## The maximum shift of a host atom, maximum gap near the Fermi level and outward shift of the neighbours of point defects in crystals that contain silicon

The maximum shift of a host atom, maximum gap near the Fermi level and outward shift of the neighbours of 16 point defects in crystals that contain silicon were calculated with PBEsol by means of VASP. The values are reported in the table below.

| crystal | crystal structure | defect | max. shift of a host atom (Å) | max. gap near the Fermi level (eV) | mean outward shift of neighbours (Å) |
|---|---|---|---|---|---|
| SiO2 | C2 | O vacancy (site 4 of 5), cell of 23 atoms | 0.31 | 4.8 | -0.280 |
| HfSi2SnO8 | I-4m2 | O vacancy (2-fold site), cell of 35 atoms | 0.27 | 1.1 | -0.256 |
| Al2SiO5 | Pnma | O vacancy (next to 1 Si), cell of 31 atoms | 0.25 | 3.7 | -0.253 |
| SiC | zinc blende | C-on-Si antisite, cell of 54 atoms | 0.20 | 1.2 | -0.204 |
| SnSiO4 | Cmmm | Si-on-Sn antisite, +1.5% biaxial strain in the (001) plane, cell of 24 atoms | 0.24 | 1.8 | -0.164 |
| SiGe2Sn3N8 | Pm | N vacancy (site 2 of 8), cell of 27 atoms | 0.44 | 0.6 | -0.156 |
| SiGe2SnO8 | Imm2 | O vacancy (site 3 of 4), cell of 35 atoms | 0.37 | 1.7 | -0.086 |
| Si3Ge3N8 | Pm | N vacancy (site 6 of 8), cell of 27 atoms | 0.18 | 1.2 | -0.049 |
| ZnSiAs2 | I2_12_12_1 | Zn-on-Si antisite, −1% biaxial strain in the (100) plane, cell of 32 atoms | 0.10 | 0.8 | 0.046 |
| Si5GeC6 | P3m1 | Ge-on-Si antisite (site 4 of 5), cell of 48 atoms | 0.07 | 1.6 | 0.059 |
| MgSiO3 | Pnma | Si-on-Mg antisite, cell of 40 atoms | 0.17 | 2.8 | 0.079 |
| Si3GeSn2N8 | Pm | Ge-on-Si antisite (site 2 of 3), cell of 28 atoms | 0.10 | 1.8 | 0.083 |
| MgSiN2 | I-42d | Mg-on-Si antisite, cell of 32 atoms | 0.26 | 3.2 | 0.255 |
| Mg2SiSnN4 | I-4 | Mg-on-Si antisite, cell of 40 atoms | 0.27 | 1.9 | 0.267 |
| TiSiC2 | P6_3mc | Si-on-C antisite (next to 3 Si and 1 Ti), cell of 32 atoms | 0.71 | 0.3 | 0.308 |
| Si3SnC4 | Cm | Si vacancy (site 3 of 3), cell of 31 atoms | 0.84 | 2.0 | 0.474 |

Of all entries, the maximum gap near the Fermi level of the O vacancy in SiO2 is the largest, with 4.8 eV. The maximum gap near the Fermi level of the Si-on-C antisite in TiSiC2 is the smallest, with 0.3 eV. When the entries are compared, no systematic connection is found between the maximum gap near the Fermi level and the outward shift of the neighbours. When the 6 crystals that contain oxygen are taken separately, their maximum gaps near the Fermi level average 2.6 eV. The other crystals average 1.5 eV.